The table below lists the calculated minimum optical phonon frequency, shear modulus, volume per atom and maximum zone-centre phonon frequency without LO shift of 10 crystals that contain selenium. All values were obtained with Stillinger-Weber in LAMMPS.

```
crystal,min. optical phonon at Γ (cm⁻¹),shear modulus (GPa),volume per atom (Å³),"max. phonon at Γ, no LO shift (cm⁻¹)"
Zn3Cd3TeSe3S2 (P31m),80.01,34,25.1,418.50
Zn3CdTeSe3 (Pmm2),62.34,31,25.4,319.07
Cd7Se2S5 (R3m),35.68,38,25.6,376.64
Zn2TeSe (R3m),76.21,33,25.6,314.24
CdHg3SeS3 (Amm2),57.98,26,25.7,350.61
Hg2SeS (R3m),49.95,21,26.6,338.64
Hg5TeSeS3 (Imm2),35.94,19,27.2,342.78
Hg4Se3S (P3m1),32.07,20,27.3,335.35
Cd2Hg2TeSe3 (Pm),47.84,22,29.3,244.82
Zn3Cd3Te5Se (P3m1),27.26,22,30.0,287.55
```

The values of the volume per atom span from 25.1 Å³, found for Zn3Cd3TeSe3S2, to 30.0 Å³, found for Zn3Cd3Te5Se. Crystals with a larger volume per atom tend to have a lower minimum optical phonon frequency. The trend does not hold for Hg2SeS and Cd7Se2S5. Although the volume per atom of Hg2SeS, 26.6 Å³, is larger than that of Cd7Se2S5, 25.6 Å³, its minimum optical phonon frequency is higher, at 49.95 cm⁻¹ against 35.68 cm⁻¹. The volume per atom of Cd7Se2S5 (25.6 Å³) is close to that of CdHg3SeS3 (25.7 Å³), whereas their minimum optical phonon frequency is clearly different (35.68 cm⁻¹ and 57.98 cm⁻¹).